## Results for crystals of space group P-3m1: maximum zone-centre phonon frequency without LO shift and mean nearest-neighbour distance

Below are 7 crystals of space group P-3m1 with their maximum zone-centre phonon frequency without LO shift and mean nearest-neighbour distance. All values were calculated with AM05 using VASP.

| crystal | max. phonon at Γ, no LO shift (cm⁻¹) | mean nearest-neighbour distance (Å) |
|---|---|---|
| Cd2PbSe2S | 208 | 2.825 |
| Al3Pd2 | 342 | 2.533 |
| Al3Ru2 | 376 | 2.493 |
| Cs2PtC2 | 1787 | 2.234 |
| Rb2PtC2 | 1785 | 2.173 |
| Rb2PdC2 | 1817 | 2.172 |
| GaInCu2O4 | 719 | 1.901 |

The mean nearest-neighbour distance and the maximum zone-centre phonon frequency without LO shift mostly move in opposite directions, so a larger mean nearest-neighbour distance usually means a lower maximum zone-centre phonon frequency without LO shift. Not every pair fits. The mean nearest-neighbour distance of Cs2PtC2 is larger than that of GaInCu2O4 (2.234 Å against 1.901 Å), and still the maximum zone-centre phonon frequency without LO shift of Cs2PtC2 is higher (1787 cm⁻¹ against 719 cm⁻¹). At 2.825 Å, the mean nearest-neighbour distance of Cd2PbSe2S is the largest mean nearest-neighbour distance here. The smallest mean nearest-neighbour distance is that of GaInCu2O4, at 1.901 Å.